This table summarizes bulk modulus, elastic constant C33 and elastic constant C44 of 18 crystals that contain gallium, as computed at the PET-OMat-S+D3(BJ) level with UPET.

```
crystal,structure,bulk modulus (GPa),C33 (GPa),C44 (GPa)
GaSe,P6_3mc,31,37,9
Al3GaIn4Se6S2,P3m1,33,43,10
Ga4In4Sb4AsP3,P3m1,55,117,21
Al4Ga2Sb4AsP,P3m1,58,117,27
Ga4In4Sb4As3P,P3m1,52,113,21
Ga3In2Sb5,I-4m2,46,65,31
AlGa7As6P2,R3,69,129,46
Al6GaP7,I-4m2,87,130,62
Sc2Ga3InN6,P3m1,200,415,103
Al6Ga2Te2Se3S3,P3m1,31,38,9
GaIn2P3,I-4m2,70,101,47
Al2GaSbAs2,P3m1,62,125,31
Al2GaSb2P,P3m1,60,121,27
Al2GaP2N,I-4m2,106,136,75
NbGaO4,I-4m2,170,172,27
Ga2Te5,I4/m,24,63,20
AlGaIn2As4,P-4m2,62,87,40
GaP,R-3m,74,179,41
```

Crystals with a higher elastic constant C44 tend to have a higher bulk modulus as well. An exception is AlGa7As6P2, whose elastic constant C44 of 46 GPa exceeds that of NbGaO4 (27 GPa), yet whose bulk modulus (69 GPa) is lower than that of NbGaO4 (170 GPa).

An additional deviation involves Ga3In2Sb5 and Al4Ga2Sb4AsP. Despite a higher elastic constant C44 of 31 GPa against 27 GPa for Al4Ga2Sb4AsP, Ga3In2Sb5 has a bulk modulus of 46 GPa, which is lower than the value of 58 GPa for Al4Ga2Sb4AsP. Among the 3 crystals that contain selenium, the mean elastic constant C44 is 9 GPa. For all others it is 41 GPa.